This table presents the mean nearest-neighbour distance and density of 15 crystals that contain tellurium. The values were computed with PET-OMAD-S using UPET 0.3.1. The column for mean atomic mass follows from the formula of each crystal and does not depend on the calculations.

| crystal | structure | mean atomic mass (u) | mean nearest-neighbour distance (Å) | density (g/cm³) |
|---|---|---|---|---|
| AlAgSiTe3Se | P1 | 89.24 | 2.47 | 5.3 |
| Zn2Cd3Te2S3 | Cm | 81.94 | 2.47 | 5.3 |
| Cd4Te3S | P-43m | 108.06 | 2.66 | 5.7 |
| Zn3CdTe4 | Pm | 102.37 | 2.65 | 5.8 |
| Mg2ZnCdHg2Te6 | Pmn2_1 | 116.10 | 2.75 | 5.9 |
| SnTeO4 | Cmmm | 51.72 | 2.10 | 6.4 |
| Zn2HgTe2Se | P3m1 | 110.92 | 2.57 | 6.5 |
| HgCdTe2 | Pmc2_1 | 142.05 | 2.81 | 6.9 |
| SnTe2 | Fd-3m | 124.64 | 2.97 | 6.9 |
| AuBiTe2 | P3m1 | 165.29 | 2.84 | 7.7 |
| CdPb3Te4 | Pm-3m | 155.55 | 3.17 | 8.1 |
| RuTeSe | Pmn2_1 | 102.55 | 2.51 | 8.4 |
| HgZnTe2 | R-3m | 130.29 | 2.87 | 8.7 |
| Lu3ZrTe4 | Pm-3m | 140.82 | 2.98 | 8.9 |
| PtTe | P4_2/mmc | 161.34 | 2.61 | 10.2 |

A higher mean atomic mass is usually accompanied by a higher density in this table. Not every crystal fits. AuBiTe2 has a higher mean atomic mass than Lu3ZrTe4 (165.29 u against 140.82 u), but a lower density (7.7 g/cm³ against 8.9 g/cm³). Because each atom of AuBiTe2 occupies 35.8 Å³, compared with 26.4 Å³ in Lu3ZrTe4, AuBiTe2 is less dense even though its atoms are heavier. The same irregularity appears in the comparison of HgCdTe2 with RuTeSe, where HgCdTe2 combines the higher mean atomic mass (142.05 u, against 102.55 u) with a density that is lower (6.9 g/cm³, against 8.4 g/cm³). HgCdTe2 has heavier atoms than RuTeSe yet is less dense. The larger volume per atom, 34.4 Å³ against 20.3 Å³, accounts for this. A similar mean atomic mass does not imply a similar density: HgCdTe2 and Lu3ZrTe4 have mean atomic masses of 142.05 u and 140.82 u but densities of 6.9 g/cm³ and 8.9 g/cm³. Those 6 crystals in the table that contain cadmium average 6.3 g/cm³ in density, while the others average 7.7 g/cm³.